The formation energy and band gap of crystals of space group Amm2 that contain bismuth

Below are the formation energy and band gap of 11 crystals of space group Amm2 that contain bismuth. All values come from calculations with r2SCAN in GPAW.

| crystal | formation energy (eV/atom) | band gap (eV) |
|---|---|---|
| Ba2TaBiO6 | −2.63 | 0.95 |
| ScGe2BiO6 | −1.61 | 0.00 |
| NbPb2BiO6 | −1.79 | 1.97 |
| InAg9AuBi | 0.00 | 0.00 |
| In2Cu3Bi | 0.16 | 0.00 |
| ScSn2BiO6 | −1.69 | 0.00 |
| Ca2TaBiO6 | −2.60 | 3.47 |
| KHf2BiO6 | −2.88 | 4.10 |
| Sr2TaBiO6 | −2.60 | 3.67 |
| TiFeBi2O6 | −1.84 | 0.33 |
| ScPb2BiO6 | −1.75 | 0.16 |

Consider Ca2TaBiO6 3.47 eV, Sr2TaBiO6 3.67 eV, Ba2TaBiO6 0.95 eV. Moving one element down its group changes the band gap, but not always in the same direction. As a tendency, a higher formation energy goes with a smaller band gap. A few crystals may depart from it. An exception can be seen in Ca2TaBiO6 and Ba2TaBiO6. With a formation energy of −2.60 eV/atom against −2.63 eV/atom, Ca2TaBiO6 has the higher formation energy, and still its band gap is larger: 3.47 eV against 0.95 eV for Ba2TaBiO6. Among the crystals, 3 contain tantalum. Their mean band gap is 2.70 eV, while the other crystals have a mean of 0.82 eV. The formation energy of Ba2TaBiO6 (−2.63 eV/atom) is close to that of Sr2TaBiO6 (−2.60 eV/atom). Their band gap, however, differs clearly, at 0.95 eV against 3.67 eV.

Not all of these crystals are known to exist outside of calculations, and results of this kind do not decide whether they can be made.